## Calculated elastic constant C44 and elastic constant C11 for crystals of space group P3m1

Using MACE 0.3.16 with MACE-MPA-0, the elastic constant C44 and elastic constant C11 were calculated for 12 crystals of space group P3m1. The table below shows what came out. The mean atomic mass is given for reference. It follows from the formula and is not something the calculations produce.

```
crystal,C44 (GPa),mean atomic mass (u),C11 (GPa)
HfNb2CN2,171,67.39,465
TiAlN2,70,25.72,309
HfTiMo2CN3,65,59.04,460
TiTa3Nb4C4,64,84.20,424
LaYO3,62,55.16,186
GaBP2,46,35.62,132
KLaZnH6,37,27.72,98
Al3AsP2,36,36.30,157
Si20Sn3C,33,38.74,131
Al3Ga3As4N2,32,51.48,98
Mg6Te5Se,10,71.90,59
GaAgO2,6,52.40,83
```

Comparing any two crystals in the table, the one with the higher elastic constant C11 will usually have the higher elastic constant C44 too. This is a general pattern rather than a rule without exceptions. Si20Sn3C does not follow this pattern. Its elastic constant C11 of 131 GPa is higher than the 98 GPa of KLaZnH6, yet its elastic constant C44, 33 GPa, is lower than that of KLaZnH6 (37 GPa).

HfNb2CN2 and HfTiMo2CN3 have nearly the same elastic constant C11, 465 GPa and 460 GPa, but their elastic constant C44 differs clearly: 171 GPa against 65 GPa. The elastic constant C44 spans a range from 6 GPa for GaAgO2 up to 171 GPa for HfNb2CN2. These are the lowest and highest values in the table. It helps to compare groups. Among the 4 crystals that contain nitrogen, the elastic constant C44 averages 84 GPa, whereas the remaining crystals average 37 GPa.